What follows is a table of 9 crystals that contain sulfur with their volume per atom and formation energy, each value calculated with rev-vdW-DF2 in VASP.

```
crystal,structure,volume per atom (Å³),formation energy (eV/atom)
PbSb2Te2S2,R3m,28.09,-0.10
Sn2SbAsTe4S,C2/m,29.56,-0.22
Ge2Sn2Se7S,Cm,24.26,-0.23
ReSn2Se3S3,P3m1,22.82,-0.27
Sb2S3,C2/m,24.70,-0.35
WSnSeS3,P3m1,21.20,-0.42
Sn4Se3S,Pm,26.60,-0.50
ReMoSeS3,P3m1,18.52,-0.62
NbW3Se6S2,P3m1,20.16,-0.71
```

Of all the crystals in the table, Sn2SbAsTe4S has the largest volume per atom, at 29.56 Å³, while ReMoSeS3 has the smallest, at 18.52 Å³. The formation energy and the volume per atom broadly go together here, so that a higher formation energy usually comes with a larger volume per atom. An example that does not follow the pattern is ReSn2Se3S3, whose formation energy of -0.27 eV/atom exceeds the -0.50 eV/atom of Sn4Se3S, while the volume per atom of ReSn2Se3S3 (22.82 Å³) is smaller than that of Sn4Se3S (26.60 Å³).